### A table of crystals of space group I-42m that contain oxygen with their band gap and effective hole mass

The table below lists the band gap and effective hole mass of 12 crystals of space group I-42m that contain oxygen, all calculated with PBEsol in Quantum ESPRESSO.

| crystal | band gap (eV) | hole mass (mₑ) |
|---|---|---|
| BaTiAl2O6 | 1.48 | 1.13 |
| ScTi2AgO6 | 1.55 | 1.75 |
| ZrAl2PbO6 | 1.95 | 0.74 |
| LiLaTi2O6 | 2.14 | 2.28 |
| ZrTi3O8 | 2.52 | 1.39 |
| BaHfGa2O6 | 2.71 | 1.02 |
| Sc2ZrPbO6 | 2.71 | 1.36 |
| SrZrAl2O6 | 2.85 | 0.98 |
| BaZrAl2O6 | 3.02 | 0.98 |
| BaHfAl2O6 | 3.46 | 0.97 |
| Zr3GeO8 | 4.06 | 1.89 |
| CaLi2GeO4 | 4.25 | 2.30 |

Of all the crystals listed, CaLi2GeO4 has the largest band gap, 4.25 eV, while BaTiAl2O6 has the smallest, 1.48 eV. There is no obvious tendency linking effective hole mass and band gap among these crystals. The effective hole mass alone does not settle the band gap. For LiLaTi2O6 and CaLi2GeO4, the effective hole mass is 2.28 mₑ and 2.30 mₑ, nearly equal, but the band gap is 2.14 eV and 4.25 eV. The series BaTiAl2O6 1.48 eV, BaZrAl2O6 3.02 eV, BaHfAl2O6 3.46 eV changes only one element, moving down a group, and the band gap increases every time. If we pick out the 4 crystals that contain titanium, their mean band gap is 1.92 eV, compared with 3.13 eV for the remaining ones.

Keep in mind that PBEsol tends to give band gaps that are smaller than measured values.